# A table of work function and mean nearest-neighbour distance for films with (100) faces

We calculated the work function and mean nearest-neighbour distance of 13 films with (100) faces using PBEsol as implemented in the unnamed plane-wave code. The table below collects the values.

\begin{tabular}{lrrrr}
\hline
crystal & crystal structure & film & work function (eV) & mean nearest-neighbour distance (Å) \\
\hline
VIr3(100) & I4/mmm & 7.6 Å & 5.087 & 2.531 \\
Al3Ru4Mo(100) & I4/mmm & 10.6 Å & 4.942 & 2.548 \\
Pd4S(100) & P-42\_1c & 10.2 Å & 4.878 & 2.293 \\
FeAs2(100) & – & 10 Å, As at the surface & 4.727 & 2.283 \\
AlCu(100) & C2/m & 11.3 Å & 4.670 & 2.543 \\
SnSb(100) & I-4m2 & 11.9 Å & 4.245 & 2.931 \\
Al3NiRu(100) & I4mm & 7.6 Å & 4.162 & 2.460 \\
Ta5Nb2W5Mo3(100) & – & 8 Å, Nb at the surface & 4.072 & 2.603 \\
Hf2Ge2BiSb(100) & – & 8 Å, Bi at the surface & 4.062 & 2.766 \\
ZrSi2Ge2SnN8(100) & – & 14 Å, Zr at the surface & 4.062 & 1.806 \\
LaMg2Zn2(100) & I4/mmm & 4.3 Å & 3.507 & 2.709 \\
Ca4As2O(100) & I4/mmm & 6.7 Å & 3.241 & 2.547 \\
Ti2BC(100) & P2\_1/m & 13.1 Å & 3.210 & 2.002 \\
\hline
\end{tabular}

- The mean nearest-neighbour distances did not follow the work functions in any evident way.
- Among these crystals, SnSb(100) had the largest mean nearest-neighbour distance, at 2.931 Å, and ZrSi2Ge2SnN8(100) the smallest, at 1.806 Å.
- Although the work function of Ta5Nb2W5Mo3(100) (4.072 eV) was close to that of ZrSi2Ge2SnN8(100) (4.062 eV), their mean nearest-neighbour distances differed markedly, at 2.603 Å and 1.806 Å.